Calculated minimum direct gap and effective electron mass for crystals that contain zinc

For 8 crystals that contain zinc, the minimum direct gap and effective electron mass were calculated with LDA using GPAW. The values are given below. Prior to these calculations, the geometries were relaxed using another method, PBE+D3(BJ). No calculation is needed for the mean atomic mass, which is fixed by the formula of each crystal.

| crystal | mean atomic mass (u) | minimum direct gap (eV) | electron mass (mₑ) |
|---|---|---|---|
| Zn2PI (R3m) | 72 | 0.671 | 0.14 |
| ZnSnS2 (Cm) | 62 | 1.278 | 0.25 |
| ZnPb2I6 (P3m1) | 138 | 1.620 | 0.55 |
| ZnSnBr6 (R3) | 83 | 1.772 | 0.48 |
| MgZnBr4 (P2/m) | 68 | 3.125 | 0.31 |
| ZnCdCl4 (P2/m) | 53 | 3.422 | 0.73 |
| ZnCd2Cl6 (C2/m) | 56 | 3.478 | 0.78 |
| CaZnCl4 (P2/m) | 41 | 3.519 | 0.58 |

The largest minimum direct gap in the table is found for CaZnCl4 (3.519 eV), and the smallest minimum direct gap for Zn2PI (0.671 eV). Where a crystal has a larger effective electron mass than another, its minimum direct gap is in most cases larger as well. An exception is found for ZnPb2I6 and MgZnBr4: ZnPb2I6 has the larger effective electron mass of the two (0.55 mₑ against 0.31 mₑ), yet its minimum direct gap is smaller (1.620 eV against 3.125 eV).